The calculations used PBEsol as implemented in SIESTA. They were carried out for 13 films with (001) faces. The table gives the resulting electron affinity, band gap and ionisation energy. Each crystal structure was first relaxed with PBE. The present values were calculated afterwards.

```
crystal	crystal structure	film	electron affinity (eV)	band gap (eV)	ionisation energy (eV)
SiO2(001)	P4_2/mnm	5.4 Å	4.001	4.0	7.963
ZnWO4(001)	P2/c	10.0 Å	4.408	3.1	7.554
MgWO4(001)	P2/c	10.0 Å	4.082	3.4	7.530
CaWO4(001)	I4_1/a	11.5 Å	3.623	3.8	7.438
SiGeO4(001)	P2_1/c	9.4 Å	4.561	2.5	7.033
Al2O3(001)	C2/m	11.0 Å	4.057	2.6	6.703
ScTaO4(001)	P2/c	5.2 Å	3.757	2.9	6.639
PbSeO3(001)	P2_1/m	6.4 Å	2.222	3.7	5.919
CaMgH4(001)	P2_1/m	12.0 Å	2.116	2.6	4.723
Ge(001)	diamond	17.3 Å, H-capped	4.074	0.4	4.453
Y2HfO5(001)	Cmcm	16.3 Å	0.627	3.6	4.226
ZrHfO4(001)	P2_1	10.6 Å	0.984	3.1	4.109
NaSb(001)	P2_1/c	5.6 Å	2.196	1.2	3.395
```

Sorted by electron affinity, the table starts with Y2HfO5(001) at 0.627 eV. It ends with SiGeO4(001) at 4.561 eV. Where the electron affinity is larger, the ionisation energy is mostly higher too. Compare SiGeO4(001) with SiO2(001). SiGeO4(001) has the larger electron affinity of the two, 4.561 eV against 4.001 eV. Its ionisation energy is still lower, 7.033 eV against 7.963 eV. This pair is an exception. Ge(001) and CaWO4(001) likewise contradict the tendency. Of the two, Ge(001) has the larger electron affinity (4.074 eV versus 3.623 eV). The ionisation energy of Ge(001) (4.453 eV) is still lower than that of CaWO4(001) (7.438 eV).